# Minimum direct gap, surface energy and ionisation energy of films that contain tin

The table below holds calculated values of minimum direct gap, surface energy and ionisation energy for 8 films that contain tin. All of them come from PBE runs in VASP.

| crystal | crystal structure | film | minimum direct gap (eV) | surface energy (J/m²) | ionisation energy (eV) |
|---|---|---|---|---|---|
| CdMoSnO6(11-20) | P312 | 5.3 Å | 2.443 | 0.64 | 7.5 |
| Mg2SnO4(100) | Pbam | 13.0 Å | 1.766 | 1.53 | 6.5 |
| SnPb4Se5(100) | I4/mmm | 4.4 Å | 1.406 | 0.17 | 4.7 |
| Sn4PbTe4Se(110) | I4mm | 6.4 Å | 0.570 | 0.07 | 4.1 |
| MgSnO3(0001) | R-3 | 14.3 Å | 2.847 | 0.85 | 6.1 |
| SnPbO2(11-20) | R3m | 3.8 Å | 2.133 | -0.14 | 4.6 |
| CdSn2O3(100) | C2/m | 9.1 Å | 1.532 | 0.45 | 4.5 |
| SnPb4Te4Se(100) | Imm2 | 4.6 Å | 1.000 | 0.15 | 4.5 |

Crystals with a larger minimum direct gap mostly have a higher ionisation energy as well. MgSnO3(0001) and CdMoSnO6(11-20) go against this tendency: MgSnO3(0001) has the larger minimum direct gap (2.847 eV against 2.443 eV), yet its ionisation energy is lower (6.1 eV against 7.5 eV). The mean ionisation energy is 4.5 eV for the 4 crystals that contain lead and 6.2 eV for all others.